For 10 lithium vacancies, we calculated the maximum shift of a host atom and outward shift of the neighbours with SevenNet-l3i5, using SevenNet 0.13.0, and the results are collected in the table below.

```
crystal     crystal structure                                      defect  max. shift of a host atom (Å)  mean outward shift of neighbours (Å)
Li6SbAsO8                  P2  Li vacancy (site 3 of 6), cell of 31 atoms                           0.10                                 0.077
Li                        hcp                Li vacancy, cell of 47 atoms                           0.09                                 0.008
LiAlO2                   R-3m                Li vacancy, cell of 63 atoms                           0.09                                 0.047
Li4GeO4                  Cmcm  Li vacancy (site 1 of 2), cell of 35 atoms                           1.18                                 0.101
Li2ZrWO6                   R3  Li vacancy (6-fold site), cell of 39 atoms                           0.14                                 0.117
NaLiTaNbO6                 R3                Li vacancy, cell of 39 atoms                           0.19                                 0.098
NaLiNb2O6                  R3                Li vacancy, cell of 39 atoms                           0.17                                 0.126
Li3TaO4                 I-43m                Li vacancy, cell of 31 atoms                           0.12                                 0.078
LiTaO3                    R3c                Li vacancy, cell of 39 atoms                           0.13                                 0.104
LiTi2O4                spinel                Li vacancy, cell of 27 atoms                           0.06                                 0.055
```

The outward shift of the neighbours ranges from 0.008 Å for the Li vacancy in Li up to 0.126 Å for the Li vacancy in NaLiNb2O6. As a rule, though not without exceptions, a larger maximum shift of a host atom goes along with a larger outward shift of the neighbours in this set. The trend does not hold for the Li vacancy in Li4GeO4 and the Li vacancy in Li2ZrWO6. Although the maximum shift of a host atom of the Li vacancy in Li4GeO4, 1.18 Å, is larger than that of the Li vacancy in Li2ZrWO6, 0.14 Å, its outward shift of the neighbours is smaller, at 0.101 Å against 0.117 Å.